Calculations with r2SCAN+rVV10, carried out in the unnamed plane-wave code, provide the bulk moduli of the 6 crystals with the rutile structure listed in the table below. Whereas the other quantities were calculated, the mean atomic mass is fixed by the chemical formula.

| crystal | mean atomic mass (u) | bulk modulus (GPa) |
|---|---|---|
| MgH2 | 8.77 | 52 |
| IrO2 | 74.74 | 299 |
| ZnF2 | 34.46 | 121 |
| RuO2 | 44.36 | 287 |
| NiF2 | 32.23 | 131 |
| GeO2 | 34.88 | 252 |

A tendency can be observed for the bulk modulus to be higher in crystals whose mean atomic mass is higher, though not without exceptions. The tendency does not hold for ZnF2 and NiF2. The mean atomic mass is 34.46 u for ZnF2 and 32.23 u for NiF2, but the bulk modulus of ZnF2, 121 GPa, is lower than the 131 GPa of NiF2. A similar mean atomic mass, 34.46 u for ZnF2 and 34.88 u for GeO2, does not imply a similar bulk modulus: the values are 121 GPa and 252 GPa.